The following table gathers calculated minimum optical phonon frequency and transverse speed of sound for 6 crystals of three elements. The calculations were performed in SevenNet 0.13.0 at the SevenNet-0 level. It should be borne in mind that the mean atomic mass follows from the formula rather than from the calculations.

```
crystal,min. optical phonon at Γ (cm⁻¹),mean atomic mass (u),transverse speed of sound (km/s)
HfNbO4 (Pc),74.22,55.90,3.0
CoNiSn2 (Pmma),53.10,88.76,2.0
Ti3VC4 (Pm-3m),173.82,30.32,5.4
Zr2Hf2C (P4/mmm),64.03,110.29,2.0
Co3NiCu2 (C2/m),112.68,60.43,2.4
MnZnS2 (R3m),71.88,46.11,2.4
```

On the whole, crystals with a higher transverse speed of sound also have a higher minimum optical phonon frequency, though the tendency is not without exceptions. The tendency does not hold for HfNbO4 and Co3NiCu2. Although the transverse speed of sound of HfNbO4 is higher (3.0 km/s as against 2.4 km/s), its minimum optical phonon frequency of 74.22 cm⁻¹ is lower than the 112.68 cm⁻¹ of Co3NiCu2.